Calculated net spin moment per atom, degree of spin polarisation near the Fermi level and density of states near the Fermi level for crystals that contain ruthenium

Below are 15 crystals that contain ruthenium with their net spin moment per atom, degree of spin polarisation near the Fermi level and density of states near the Fermi level. All values were calculated with PBE using SIESTA 5.4.2. Each structure had first been relaxed with PBEsol. Not all of these crystals need be makeable, as calculations of this kind do not show that, and some exist only on paper.

| crystal | structure | net moment per atom (μB) | degree of spin polarisation (%) | DOS within 0.2 eV of the Fermi level (states/eV per atom) |
|---|---|---|---|---|
| LaTi2RuO6 | Cm | 0.30 | 99.52 | 0.229 |
| HfRuPb2O6 | I4/m | 0.20 | 92.43 | 0.290 |
| Al5CoCuIrRu2 | Pm | 0.02 | 1.12 | 0.312 |
| La2AlRuO6 | I4/m | 0.10 | 89.27 | 0.429 |
| Sc2RuBiO6 | R3 | 0.10 | 97.02 | 0.454 |
| TiRuBi2O6 | P4/mmm | 0.03 | 11.55 | 0.464 |
| Fe2RuBiO6 | R3 | 0.10 | 90.92 | 0.500 |
| Co5Ru3 | P3m1 | 0.84 | 14.07 | 0.998 |
| Fe2Ni3Ru3 | Pmmm | 0.81 | 4.26 | 1.026 |
| Ni2Cu2Ru | C2/m | 0.42 | 24.60 | 1.032 |
| Co5Ru | Amm2 | 1.17 | 14.92 | 1.118 |
| AgRu | Cmmm | 0.35 | 6.32 | 1.209 |
| Co3IrRu | I4mm | 0.89 | 25.48 | 1.241 |
| CoNi2Ru | P-6m2 | 0.69 | 34.04 | 1.362 |
| CoNiPt4Ru2 | R-3m | 0.49 | 21.35 | 1.416 |

As a tendency, a larger net spin moment per atom goes with a higher density of states near the Fermi level. Compare LaTi2RuO6 with TiRuBi2O6: the net spin moment per atom is 0.30 μB against 0.03 μB, so larger for LaTi2RuO6, while the density of states near the Fermi level of LaTi2RuO6 is lower, 0.229 states/eV per atom against 0.464 states/eV per atom. Of the entries, 6 contain oxygen. Their mean density of states near the Fermi level is 0.394 states/eV per atom, compared with 1.079 states/eV per atom for the others.